# Crystals of space group P-4m2 that contain platinum: net spin moment per atom, formation energy, lattice parameter c and degree of spin polarisation near the Fermi level

For 7 crystals of space group P-4m2 that contain platinum, this entry gives net spin moment per atom, formation energy, lattice parameter c and degree of spin polarisation near the Fermi level as obtained from PBE calculations in the unnamed plane-wave code.

| crystal | net moment per atom (μB) | formation energy (eV/atom) | c (Å) | degree of spin polarisation (%) |
|---|---|---|---|---|
| Mn3FeNi3Pt | 1.870 | -0.06 | 7.628 | 7 |
| MnFe3CoPt3 | 1.862 | -0.16 | 7.763 | 34 |
| FeCo3Ni3Pt | 1.276 | -0.04 | 7.072 | 67 |
| MnCoNi3Pt3 | 1.129 | -0.17 | 7.554 | 57 |
| FeNi3Pd3Pt | 0.766 | -0.04 | 7.496 | 58 |
| ScTaFe3Pt3 | 0.713 | -0.54 | 7.941 | 85 |
| FeNi3PtRu3 | 0.348 | 0.06 | 7.303 | 6 |

- The lattice parameter c ranges from 7.072 Å for FeCo3Ni3Pt to 7.941 Å for ScTaFe3Pt3.
- A larger lattice parameter c goes, on the whole, with a lower formation energy.
- Compared with MnCoNi3Pt3, Mn3FeNi3Pt has a larger lattice parameter c, 7.628 Å against 7.554 Å. Even so, its formation energy of -0.06 eV/atom is higher than that of MnCoNi3Pt3, -0.17 eV/atom.